Computed volume per atom and band gap for crystals of space group I-42d

Calculations with LDA in SIESTA give the volume per atom and band gap of 9 crystals of space group I-42d, collected in the table.

| crystal | volume per atom (Å³) | band gap (eV) |
|---|---|---|
| LiAlTe2 | 28.7 | 2.2 |
| TiAlN2 | 11.0 | 0.0 |
| ZnSnSb2 | 30.3 | 0.0 |
| MgGeP2 | 21.8 | 1.4 |
| GeSnSb2 | 25.6 | 0.0 |
| AgBO2 | 8.9 | 1.3 |
| InCuSe2 | 24.0 | 0.0 |
| Si3Sn | 17.9 | 0.0 |
| NaGaSe2 | 25.2 | 1.7 |

The data give no clear link between the band gap and the volume per atom. ZnSnSb2 has the largest volume per atom in the table at 30.3 Å³, while AgBO2 has the smallest at 8.9 Å³.